### Computed density, volume per atom and formation energy for crystals of space group P6/mmm

This table lists 11 crystals of space group P6/mmm with their density, volume per atom and formation energy. All values were calculated with r2SCAN+rVV10 in the unnamed code.

| crystal | density (g/cm³) | volume per atom (Å³) | formation energy (eV/atom) |
|---|---|---|---|
| ThAu2 | 15.513 | 22.34 | -0.7716 |
| LaIr3Pb2 | 14.891 | 21.00 | -0.0500 |
| ThCu2 | 10.517 | 18.90 | -0.1763 |
| MoO3 | 4.036 | 14.81 | -1.9715 |
| NbSi2 | 5.703 | 14.47 | -0.0534 |
| ThCu2H2 | 9.892 | 12.12 | -0.2910 |
| ThFe2H2 | 9.580 | 11.99 | -0.0861 |
| Ni6MoSi6 | 6.849 | 11.50 | -0.4674 |
| Co6MoSi6 | 7.014 | 11.26 | -0.3773 |
| PdC6 | 4.391 | 9.64 | 0.2822 |
| NiC6 | 3.788 | 8.19 | 0.3131 |

On the whole, volume per atom follows density: where the density is higher, the volume per atom tends to be larger. Against this tendency, Co6MoSi6 has a higher density than MoO3 (7.014 g/cm³ against 4.036 g/cm³) but a smaller volume per atom (11.26 Å³ against 14.81 Å³). To obtain a density, divide the mean atomic mass by the volume per atom. If the mass is in u and the volume in Å³, a factor of 1.6605 turns this into g/cm³. Of all entries, ThAu2 has the highest density (15.513 g/cm³) and NiC6 the lowest (3.788 g/cm³).